**Computed work function and density of states near the Fermi level for a set of films that contain tungsten**

Listed in this table are 8 films that contain tungsten, together with their work function and density of states near the Fermi level. All values were calculated with PBEsol using PySCF 2.15.1. These calculations start from structures that had been relaxed with PBE.

```
crystal        crystal structure                    film  work function (eV)  DOS within 0.2 eV of the Fermi level (states/eV per atom)
W3Si4Ge2(010)               Fmm2                   6.9 Å                4.48                                                      0.689
WMo(100)                    Cmmm                   6.3 Å                4.13                                                      1.236
ReW(010)                       –  9 Å, Re at the surface                5.23                                                      1.066
WMoSi4(010)                 Cmmm                   3.9 Å                4.63                                                      1.100
RuReW2(010)                    –  9 Å, Ru at the surface                5.20                                                      1.285
W2MoSi6(100)                C2/m                   5.9 Å                4.97                                                      0.485
NbW(010)                    Cmme                   9.2 Å                4.90                                                      0.912
W3Mo(0001)                  R-3m                   3.7 Å                4.14                                                      1.016
```

Comparison of the work function with the density of states near the Fermi level reveals no consistent tendency in either direction. The 4 crystals that contain molybdenum have a mean work function of 4.47 eV, while the remaining crystals have a mean of 4.95 eV. The largest work function in the table belongs to ReW(010) (5.23 eV). The smallest is that of WMo(100) (4.13 eV).